**Calculated Young's modulus and elastic constant C11 of crystals of four elements**

Here we compare 10 crystals of four elements by their Young's modulus and elastic constant C11. The values are not measured but calculated, with PET-MAD-S 1.6 in UPET.

| crystal | structure | Young's modulus (GPa) | C11 (GPa) |
|---|---|---|---|
| Ti3Mo3C2N4 | P-3m1 | 429.5 | 468.54 |
| Ba2TiMoO6 | P4/mmm | 259.2 | 311.53 |
| LaScAlN3 | P3m1 | 212.3 | 268.95 |
| Zn2Be2SeS3 | P3m1 | 109.8 | 133.55 |
| LiCdPdSn | F-43m | 76.6 | 90.17 |
| Zn2AlAgS4 | I-42m | 68.7 | 92.74 |
| Zn3HgTe2Se2 | P3m1 | 56.0 | 75.22 |
| Pb2BrClF2 | P4mm | 49.1 | 79.94 |
| LiIn2TlC2 | P-6m2 | 40.5 | 69.68 |
| CsCd4AsN2 | P4/mmm | 39.1 | 107.58 |

- There is a tendency for Young's modulus and elastic constant C11 to go together: a higher Young's modulus generally comes with a higher elastic constant C11.
- Compare Zn3HgTe2Se2 with CsCd4AsN2. The Young's modulus of Zn3HgTe2Se2 is 56.0 GPa, that of CsCd4AsN2 39.1 GPa, and yet the elastic constant C11 of Zn3HgTe2Se2 (75.22 GPa) is lower than that of CsCd4AsN2 (107.58 GPa).
- If we separate the 3 crystals that contain nitrogen from the rest, we find a mean elastic constant C11 of 281.69 GPa for them and of 121.83 GPa for the others.
- The elastic constant C11 ranges from 69.68 GPa for LiIn2TlC2 to 468.54 GPa for Ti3Mo3C2N4.

Calculations of this kind do not show whether all of these crystals can actually be made, and some of them exist only on paper.